This table covers 8 films that contain rhodium. The net spin moment per atom, density of states near the Fermi level and work function shown for each were computed with PBE, and the runs were done in VASP.

| crystal | crystal structure | film | net moment per atom (μB) | DOS within 0.2 eV of the Fermi level (states/eV per atom) | work function (eV) |
|---|---|---|---|---|---|
| FeRh(110) | – | 11 Å, Fe at the surface | 2.1 | 0.889 | 4.8 |
| CoRh(110) | P4/mmm | 5.6 Å | 0.9 | 1.756 | 4.8 |
| Fe2CoRh(001) | Cmcm | 4.1 Å | 2.2 | 0.709 | 4.7 |
| NiRh2(001) | – | 12 Å, Ni at the surface | 0.3 | 1.661 | 4.7 |
| CuPdRh(0001) | – | 14 Å, Cu at the surface | 0.3 | 1.527 | 4.6 |
| Ni2Rh3(100) | C2/m | 11.3 Å | 0.3 | 1.909 | 4.8 |
| Co3Ni2RhIr2(100) | – | 10 Å, Rh at the surface | 1.1 | 1.321 | 4.8 |
| PtRh(111) | – | 9 Å, Rh at the surface | 0.5 | 1.995 | 5.2 |

Crystals with a larger net spin moment per atom mostly have a lower density of states near the Fermi level, though the trend is not strict. Compare CoRh(110) and CuPdRh(0001). The net spin moment per atom is larger for CoRh(110) (0.9 μB against 0.3 μB), but the density of states near the Fermi level of CoRh(110) is higher (1.756 states/eV per atom against 1.527 states/eV per atom), contrary to the trend. Taking only the 3 crystals that contain cobalt, the mean net spin moment per atom is 1.4 μB. The remaining crystals average 0.7 μB.